A look at maximum gap near the Fermi level and maximum atomic spin moment in oxygen vacancies

None of the numbers below were measured. The maximum gap near the Fermi level and maximum atomic spin moment of these 8 oxygen vacancies were calculated with r2SCAN in the unnamed plane-wave code. The structures themselves were not relaxed in these calculations. That step had been done earlier with PBE.

| crystal | crystal structure | defect | max. gap near the Fermi level (eV) | max. spin moment of an atom (μB) |
|---|---|---|---|---|
| BiFeO3 | R3c | O vacancy, cell of 29 atoms | 0.694 | 3.8 |
| SrMn2O4 | I4_1/a | O vacancy (site 2 of 2), cell of 27 atoms | 0.962 | 3.5 |
| V2ZnO6 | C2 | O vacancy (site 2 of 3), cell of 35 atoms | 1.453 | 0.7 |
| Ba2SrTi3O9 | Pmm2 | O vacancy (site 1 of 6), cell of 29 atoms | 2.075 | 0.2 |
| Ti3GeO8 | P2/m | O vacancy (site 4 of 4), cell of 47 atoms | 2.104 | 0.3 |
| TiO2 | Pnnm | O vacancy, +1.5% biaxial strain in the (100) plane, cell of 47 atoms | 2.175 | 0.3 |
| BaTiO3 | P4mm | O vacancy (2-fold site), cell of 39 atoms | 2.177 | 0.2 |
| ZrTi3O8 | C222 | O vacancy (site 1 of 3), cell of 35 atoms | 2.970 | 0.2 |

Here maximum atomic spin moment and maximum gap near the Fermi level pull in opposite directions. Where the maximum atomic spin moment is larger, the maximum gap near the Fermi level is usually smaller. Compare the O vacancy in TiO2 with the O vacancy in Ba2SrTi3O9. The O vacancy in TiO2 has a larger maximum atomic spin moment, 0.3 μB against 0.2 μB, and still its maximum gap near the Fermi level, at 2.175 eV, is larger than that of the O vacancy in Ba2SrTi3O9, at 2.075 eV. Averaged over the 5 crystals that contain titanium, the maximum gap near the Fermi level is 2.300 eV. Averaged over all the others, it is 1.036 eV. Of all the crystals here, the O vacancy in ZrTi3O8 has the largest maximum gap near the Fermi level (2.970 eV) and the O vacancy in BiFeO3 the smallest (0.694 eV).